The table below lists the volume per atom and shear modulus of 16 crystals that contain hafnium. All values were calculated with PET-OMat-S+D3(BJ) in UPET 0.3.1.

| crystal | volume per atom (Å³) | shear modulus (GPa) |
|---|---|---|
| Cs4ZrHfIBr11 (Cm) | 36.629 | 6 |
| HfCl4 (P2/c) | 27.408 | 6 |
| HfSn2Se6 (C2/m) | 25.407 | 18 |
| HfSn3Se5S3 (Pm) | 24.353 | 18 |
| Hf2Sn2Se5S3 (Cm) | 24.111 | 21 |
| ZrHfSn3Se5S5 (P3m1) | 23.813 | 21 |
| ZrHfSe3S (Cm) | 23.739 | 27 |
| Hf2Se3S (P3m1) | 23.597 | 28 |
| HfSeS (Cm) | 23.027 | 28 |
| HfSnSeS3 (C2/m) | 22.975 | 22 |
| ZrHf3Se3S5 (Cm) | 22.754 | 27 |
| HfSnS4 (P3m1) | 22.244 | 21 |
| Hf2AgIrSn2 (R3m) | 21.430 | 51 |
| HfPtS4 (P2/m) | 19.871 | 26 |
| Zr3HfSi4S4 (I4mm) | 16.450 | 102 |
| ZrHf3Si4S4 (I4mm) | 16.258 | 103 |

The shear modulus and the volume per atom tend to move in opposite directions: where the shear modulus is higher, the volume per atom is mostly smaller. Here is one case that does not fit: the shear modulus is 27 GPa for ZrHfSe3S and 21 GPa for HfSnS4, while the volume per atom is 23.739 Å³ for ZrHfSe3S and 22.244 Å³ for HfSnS4, so ZrHfSe3S has the larger volume per atom of the two. A further exception shows up when we compare Hf2Se3S with HfPtS4. Even though Hf2Se3S has the higher shear modulus of the two (28 GPa versus 26 GPa), the volume per atom of Hf2Se3S is larger, with 23.597 Å³ while HfPtS4 reaches 19.871 Å³.